The surface energy and mean nearest-neighbour distance of films that contain indium

For 19 films that contain indium I calculated the surface energy and mean nearest-neighbour distance with PET-MAD-S 1.6+D3(BJ), using UPET, and the following table sets out the results.

| crystal | crystal structure | film | surface energy (J/m²) | mean nearest-neighbour distance (Å) |
|---|---|---|---|---|
| AlIn2BN4(100) | I-4 | 6.8 Å | 2.779 | 1.6754 |
| InCuO2(10-10) | R-3m | 6.8 Å | 1.706 | 1.8697 |
| Al2In2AsN3(010) | Cm | 3.5 Å | 0.737 | 1.9322 |
| GaInN2(10-10) | R-3m | 4.5 Å | 1.963 | 1.9787 |
| Y2Sc2InN5(100) | C2/m | 4.8 Å | 3.489 | 2.0626 |
| Sc4AlInN6(010) | Cmmm | 20.2 Å | 1.492 | 2.1377 |
| InBSbP(11-20) | P3m1 | 7.9 Å | 0.760 | 2.1511 |
| Sc2InN3(010) | Immm | 6.8 Å | 1.523 | 2.2315 |
| AlInP2(11-20) | R3m | 6.0 Å | 1.007 | 2.3765 |
| Al2In2As3P(010) | Cm | 6.2 Å | 0.898 | 2.4433 |
| AlInAs2(11-20) | R3m | 4.2 Å | 0.670 | 2.4481 |
| Al2Ga2InAs5(010) | Cm | 6.2 Å | 0.900 | 2.4505 |
| Ga2InAs3(100) | Imm2 | 6.1 Å | 0.798 | 2.4666 |
| GaIn2As3(100) | Imm2 | 8.5 Å | 0.697 | 2.5021 |
| ZnIn2Se4(101) | I-42m | 5.1 Å | 0.486 | 2.5091 |
| GaInSbAs(11-20) | R3m | 8.8 Å | 0.678 | 2.5290 |
| Al2Ga3InSb6(010) | Cm | 19.7 Å | 0.727 | 2.6566 |
| GaInSb2(11-20) | P3m1 | 6.8 Å | 0.567 | 2.6780 |
| InSb(110) | zinc blende | 9.2 Å | 0.572 | 2.8079 |

Of the crystals in the table, Y2Sc2InN5(100) has the highest surface energy (3.489 J/m²) and ZnIn2Se4(101) the lowest (0.486 J/m²). If I compare two crystals from the table, the one with the larger mean nearest-neighbour distance more often than not has the lower surface energy. Not every pair fits. For Sc2InN3(010) and Al2In2AsN3(010) the mean nearest-neighbour distance is 2.2315 Å and 1.9322 Å, the surface energy 1.523 J/m² and 0.737 J/m², so Sc2InN3(010) has the higher surface energy in spite of its larger mean nearest-neighbour distance. Likewise, Y2Sc2InN5(100) has a larger mean nearest-neighbour distance than InCuO2(10-10), at 2.0626 Å compared with 1.8697 Å, while its surface energy, 3.489 J/m², is higher than that of InCuO2(10-10), which is 1.706 J/m². Among the 6 crystals that contain nitrogen, the surface energy averages 1.997 J/m². Among the others it averages 0.805 J/m².